### Crystals with the rock-salt structure compared by elastic constant C12, shear modulus, lattice parameter a and elastic constant C11

Calculations with RPBE in VASP give the elastic constant C12, shear modulus, lattice parameter a and elastic constant C11 shown here. The set holds 11 crystals with the rock-salt structure.

| crystal | C12 (GPa) | shear modulus (GPa) | a (Å) | C11 (GPa) |
|---|---|---|---|---|
| CrN | 121.56 | 115.73 | 4.198 | 376.11 |
| HfN | 109.40 | 148.96 | 4.560 | 555.91 |
| ZrN | 107.03 | 142.22 | 4.619 | 501.49 |
| ScN | 102.20 | 145.75 | 4.552 | 354.81 |
| YS | 25.46 | 41.01 | 5.571 | 211.71 |
| ScSb | 23.02 | 33.63 | 5.949 | 137.93 |
| ScBi | 21.44 | 28.28 | 6.101 | 117.56 |
| PbS | 16.83 | 29.13 | 6.062 | 113.76 |
| PbTe | 6.18 | 22.33 | 6.642 | 92.43 |
| SnTe | 3.67 | 25.85 | 6.476 | 102.89 |
| GeTe | −0.03 | 38.27 | 6.073 | 133.59 |

Elastic constant C12 spans from −0.03 GPa for GeTe to 121.56 GPa for CrN. So CrN has the highest elastic constant C12 and GeTe the lowest elastic constant C12. As a rule, a higher elastic constant C12 goes with a smaller lattice parameter a. Some crystals may not follow it.

Not every crystal fits. PbTe has a higher elastic constant C12 than GeTe (6.18 GPa against −0.03 GPa), but a larger lattice parameter a (6.642 Å against 6.073 Å). Here is a group series: GeTe −0.03 GPa, SnTe 3.67 GPa, PbTe 6.18 GPa. The elastic constant C12 increases from each crystal to the next. Group the crystals by whether they contain nitrogen. There are 4 that do, with a mean elastic constant C12 of 110.05 GPa. The others have a mean of 13.80 GPa.